This entry recorded the bulk modulus and density of states near the Fermi level of 8 crystals that contain rhenium. All values were calculated at the r2SCAN level with the unnamed plane-wave code.

```
crystal            bulk modulus (GPa)  DOS within 0.2 eV of the Fermi level (states/eV per atom)
Sr2MgReO6 (Fm-3m)              147.24                                                        0.3
ReGe2 (I4/mmm)                 186.30                                                        0.5
Ta2Re3 (R-3m)                  310.04                                                        0.6
Re2W3 (R-3m)                   343.95                                                        0.6
Re2SiGe (P2_1)                 245.33                                                        0.7
ReW3 (P4_2/mmc)                328.69                                                        0.7
NbRe2 (CdI2 type)              308.93                                                        0.7
OsRe3 (Pm-3n)                  387.58                                                        0.8
```

The density of states near the Fermi level ranged from 0.3 states/eV per atom for Sr2MgReO6 to 0.8 states/eV per atom for OsRe3. The table showed a tendency for crystals of higher density of states near the Fermi level to have a higher bulk modulus. Compared with Re2W3, Re2SiGe had a higher density of states near the Fermi level, 0.7 states/eV per atom against 0.6 states/eV per atom, but a lower bulk modulus, 245.33 GPa against 343.95 GPa, contrary to the tendency.